Band gaps in a set of crystals that contain hafnium

Using VASP with r2SCAN, we calculated the band gaps for 10 crystals that contain hafnium. The table shows what came out. All structures used here had first been relaxed with PBE. The mean atomic mass simply follows from each formula and does not come from the calculations.

```
crystal              mean atomic mass (u)  band gap (eV)
HfSiO4 (P2_1/m)                      45.1            5.2
HfSn3O8 (P2)                         55.2            2.6
Zr3HfS8 (Amm2)                       59.1            1.2
ZrHf2O6 (Immm)                       60.5            4.0
ZrHf2Nb2N5 (I4mm)                    70.4            0.0
HfTaNbC3 (P-3m1)                     81.4            0.0
Sr3Hf3Al2C2 (P-4m2)                  87.6            0.0
HfPbSO2 (P4/mmm)                     89.9            1.8
Hf4Ni7Ge6 (Im-3m)                    91.8            0.0
Hf2CoPt3Si4 (P-4m2)                 111.3            0.0
```

- On the whole, the band gap goes down as the mean atomic mass goes up: where the mean atomic mass is higher, the band gap tends to be smaller.
- The tendency does not hold everywhere. Compare HfPbSO2 and ZrHf2Nb2N5: the mean atomic mass is 89.9 u for HfPbSO2 and 70.4 u for ZrHf2Nb2N5, while the band gap is 1.8 eV for HfPbSO2 and 0.0 eV for ZrHf2Nb2N5, so the band gap of HfPbSO2 is larger.
- If we split the table, the 4 crystals that contain oxygen come to a mean band gap of 3.4 eV, compared with 0.2 eV for the others.